### Minimum direct gap, lattice parameter a and formation energy of crystals of space group P-4m2 that contain selenium

For 12 crystals of space group P-4m2 that contain selenium we calculated the minimum direct gap, lattice parameter a and formation energy with HSE06, using the unnamed plane-wave code, and collected the results in the table below. The column with the mean atomic mass was not calculated. It is simply worked out from the chemical formula.

\begin{tabular}{lrrrr}
\hline
crystal & minimum direct gap (eV) & mean atomic mass (u) & a (Å) & formation energy (eV/atom) \\
\hline
HgPbSe2 & 1.3 & 141.4 & 4.5701 & -0.32 \\
In3AgAs2Se2 & 0.5 & 95.0 & 4.2864 & -0.45 \\
Ga3AuAs2Se2 & 0.4 & 89.2 & 4.0117 & -0.43 \\
Zn2TeSe & 2.0 & 84.3 & 4.1998 & -0.72 \\
Cd2SeO & 0.9 & 79.9 & 4.1098 & -0.82 \\
Ga3CuAs2Se2 & 0.9 & 72.6 & 3.9871 & -0.54 \\
Sc3AgAs2Se2 & 2.3 & 68.8 & 4.3215 & -1.13 \\
LiGa3As2Se2 & 1.6 & 65.5 & 3.9858 & -0.74 \\
Al3AgAs2Se2 & 2.1 & 62.1 & 3.9943 & -0.68 \\
Ga3CuP2Se2 & 1.5 & 61.6 & 3.8940 & -0.57 \\
Zn2SeO & 1.5 & 56.4 & 3.7272 & -1.06 \\
Al3CuP2Se2 & 1.9 & 45.5 & 3.8915 & -0.77 \\
\hline
\end{tabular}

Of the crystals listed, HgPbSe2 has the largest lattice parameter a (4.5701 Å) and Zn2SeO the smallest (3.7272 Å). As a rule, the mean atomic mass is higher where the lattice parameter a is larger. This is a tendency, not a strict law. Sc3AgAs2Se2 and Ga3AuAs2Se2 go against this tendency. Sc3AgAs2Se2 has the larger lattice parameter a of the two (4.3215 Å against 4.0117 Å), yet its mean atomic mass (68.8 u) is lower than that of Ga3AuAs2Se2 (89.2 u). The 3 crystals that contain copper have a mean lattice parameter a of 3.9242 Å. The others have a mean of 4.1341 Å.